**Results for crystals that contain gold: mean nearest-neighbour distance and formation energy**

This table collects the mean nearest-neighbour distance and formation energy of 8 crystals that contain gold. The values come from PBE calculations carried out in VASP 6.6.1. The mean atomic mass is not a computed result. It follows from the chemical formula.

| crystal | structure | mean nearest-neighbour distance (Å) | formation energy (eV/atom) | mean atomic mass (u) |
|---|---|---|---|---|
| AuSn2 | I4/mmm | 3.033 | -0.0596 | 144.8 |
| AuBi4 | P4/nbm | 3.049 | 0.0367 | 206.6 |
| YAg2AuCl6 | Fm-3m | 2.836 | -0.7708 | 71.4 |
| NaAu2 | P6_3/mmc | 2.946 | -0.3572 | 139.0 |
| Ce4ZnCu2Au | Pmmm | 2.975 | -0.2134 | 118.7 |
| InAg2Au | P4/mmm | 2.928 | -0.0934 | 131.9 |
| NiAuSn2 | R3 | 2.651 | -0.1918 | 123.3 |
| Na6AgAuO4 | Cmmm | 2.174 | -1.0781 | 42.2 |

No crystal in the table exceeds the formation energy of AuBi4, which is 0.0367 eV/atom. None falls below that of Na6AgAuO4, which is -1.0781 eV/atom. The formation energy and the mean atomic mass broadly increase together across the table. The trend does not hold for NiAuSn2 against NaAu2. Although NiAuSn2 has a higher formation energy, -0.1918 eV/atom compared with -0.3572 eV/atom, its mean atomic mass of 123.3 u is lower than the 139.0 u of NaAu2.